We consider 8 point defects in crystals that contain sulfur. Their maximum atomic spin moment, gap between filled and empty levels and substitution energy were calculated with VASP 6.6.1 at the PBE level and are listed below.

```
crystal     crystal structure                                                               defect  max. spin moment of an atom (μB)  gap between filled and empty levels (eV)  substitution energy (eV)
CaMg2S3O12             P6_3/m                                           Li-doped, cell of 36 atoms                              0.06                                     0.000                       3.7
Sn2Se3S                     –                                    Ga-doped, sheet, cell of 36 atoms                              0.05                                     0.000                       0.7
CdCu2GeS4              Pmn2_1                                           Cl-doped, cell of 32 atoms                              0.18                                     0.000                       0.5
CdZnS2                  P-4m2  Bi-doped, −1.5% biaxial strain in the (001) plane, cell of 32 atoms                              0.23                                     0.000                       2.6
Al2S3                      Cc                                           Cl-doped, cell of 30 atoms                              0.21                                     0.229                       1.2
Ag3SbS3                   R3c                                           Si-doped, cell of 28 atoms                              0.22                                     0.330                       0.3
Pt4Se7S                     –                                     V-doped, sheet, cell of 24 atoms                              1.09                                     0.556                      −0.4
NaS2                    I-42d                                            P-doped, cell of 24 atoms                              0.26                                     0.657                       1.6
```

On the whole, the crystals with the larger gap between filled and empty levels are also those with the larger maximum atomic spin moment. Cl-doped Al2S3 and Bi-doped CdZnS2 form an exception: with gap between filled and empty levels values of 0.229 eV and 0.000 eV, the maximum atomic spin moment of Cl-doped Al2S3 (0.21 μB) is smaller than that of Bi-doped CdZnS2 (0.23 μB).